Calculations with PBEsol in VASP yield the electron affinity and band gap for 7 films with (10-11) faces. These values make up the table.

```
crystal          crystal structure                    film  electron affinity (eV)  band gap (eV)
C(10-11)                       R-3        13.4 Å, H-capped                    0.98            2.9
La2SO2(10-11)                P-3m1                   6.2 Å                    1.76            3.1
CdTiO3(10-11)                  R-3                  17.3 Å                    3.46            2.8
CaCd2Sb2(10-11)              P-3m1                   7.1 Å                    3.76            0.8
SrZn2Sb2(10-11)              P-3m1                   6.9 Å                    3.79            0.5
SrSb2O6(10-11)               P-31m                  14.0 Å                    4.67            2.2
Si6SO11(10-11)                   –  14 Å, S at the surface                    5.22            1.3
```

The band gap and the electron affinity broadly run in opposite directions. Compare SrSb2O6(10-11) with CaCd2Sb2(10-11). The band gap is 2.2 eV for SrSb2O6(10-11) and 0.8 eV for CaCd2Sb2(10-11). The electron affinity, however, is 4.67 eV for SrSb2O6(10-11) and 3.76 eV for CaCd2Sb2(10-11), so it is larger for SrSb2O6(10-11). Of all crystals in the table, Si6SO11(10-11) has the largest electron affinity, at 5.22 eV. The smallest electron affinity belongs to C(10-11), at 0.98 eV.